# Table of films with (110) faces with their ionisation energy, band gap and electron affinity

Below you'll find ionisation energy, band gap and electron affinity for 10 films with (110) faces. These are calculated values (LDA, run in Quantum ESPRESSO). For the geometries, I used structures that had already been relaxed with PBEsol, a different method.

| crystal | crystal structure | film | ionisation energy (eV) | band gap (eV) | electron affinity (eV) |
|---|---|---|---|---|---|
| SnO2(110) | rutile | 16.8 Å | 7.712 | 0.7 | 7.0 |
| HgS(110) | zinc blende | 16.6 Å | 5.704 | 0.1 | 5.6 |
| TiO2(110) | rutile | 6.5 Å | 7.829 | 2.3 | 5.5 |
| Zn5S3O2(110) | – | 10 Å, O at the surface | 5.771 | 1.1 | 4.6 |
| InP(110) | zinc blende | 12.5 Å | 5.346 | 1.0 | 4.4 |
| SiO2(110) | – | 12 Å, O at the surface | 8.272 | 3.9 | 4.4 |
| Zn5Se2S3(110) | – | 10 Å, Se at the surface | 5.872 | 2.0 | 3.9 |
| ScAlN2(110) | P4/mmm | 8.6 Å | 3.936 | 1.3 | 2.7 |
| LiI(110) | rock salt | 10.5 Å | 5.860 | 3.4 | 2.4 |
| CsCl(110) | rock salt | 9.8 Å | 5.755 | 4.2 | 1.6 |

Of all the crystals listed, SnO2(110) has the largest electron affinity and CsCl(110) the smallest electron affinity: 7.0 eV and 1.6 eV, respectively. Crystals with a larger band gap mostly have a smaller electron affinity, though not in every case.

One exception is TiO2(110) compared with InP(110): the band gap of TiO2(110) is larger (2.3 eV against 1.0 eV), but its electron affinity is larger, at 5.5 eV against 4.4 eV. SiO2(110) and ScAlN2(110) are another exception: SiO2(110) has the larger band gap (3.9 eV against 1.3 eV), but its electron affinity is larger (4.4 eV against 2.7 eV). The mean electron affinity is 5.4 eV among the 4 crystals that contain oxygen and 3.4 eV among the remaining ones.